The table below lists 10 crystals with the spinel structure with their mean nearest-neighbour distance and isotopically pure lattice thermal conductivity at 300 K. All values were calculated with PET-MAD-S 1.6 in UPET.

| crystal | mean nearest-neighbour distance (Å) | lattice thermal conductivity at 300 K, single isotopes (W/(m K)) |
|---|---|---|
| MgIn2S4 | 2.51 | 6.5 |
| ZnIn2S4 | 2.44 | 6.3 |
| MgAl2S4 | 2.42 | 9.8 |
| In2CdO4 | 2.19 | 12.8 |
| MgIn2O4 | 2.07 | 24.7 |
| MgRh2O4 | 2.01 | 52.7 |
| MgGa2O4 | 1.98 | 20.8 |
| MgAl2O4 | 1.92 | 33.7 |
| Mg2GeO4 | 1.86 | 33.8 |
| Mg2SiO4 | 1.78 | 30.7 |

The largest mean nearest-neighbour distance in the table belongs to MgIn2S4, with 2.51 Å, and the smallest to Mg2SiO4, with 1.78 Å. On the whole, a larger mean nearest-neighbour distance tends to come with a lower isotopically pure lattice thermal conductivity at 300 K.

This does not hold for MgRh2O4 and Mg2SiO4. The mean nearest-neighbour distance of MgRh2O4 is larger (2.01 Å against 1.78 Å), but its isotopically pure lattice thermal conductivity at 300 K of 52.7 W/(m K) is higher than the 30.7 W/(m K) of Mg2SiO4. The mean nearest-neighbour distance increases step by step through the series MgAl2O4 1.92 Å, MgGa2O4 1.98 Å, MgIn2O4 2.07 Å.